For 11 crystals of space group R3m that contain phosphorus, elastic constant C33, maximum zone-centre phonon frequency without LO shift and Young's modulus were calculated with SevenNet-l3i5+D3(BJ), using SevenNet. The table gives the results.

```
crystal	C33 (GPa)	max. phonon at Γ, no LO shift (cm⁻¹)	Young's modulus (GPa)
InBiPCl	49	241.01	26.0
Mg2PCl	61	460.71	36.0
Zn2PI	64	344.10	39.8
AlIn3Sb2P2	93	327.56	50.3
Al2In3As3P2	114	433.38	77.3
In5AsP4	114	344.66	86.0
Al5As3P2	146	440.36	91.2
Al2AsP	148	420.98	93.8
Al3In2P5	148	425.27	88.3
Al5AsP4	164	441.08	103.3
InBPN	252	1008.88	100.3
```

Mostly, the Young's modulus is higher in crystals whose elastic constant C33 is higher. Al3In2P5 and Al5As3P2 go against this. Al3In2P5 has the higher elastic constant C33 (148 GPa against 146 GPa), yet its Young's modulus is lower: 88.3 GPa against 91.2 GPa.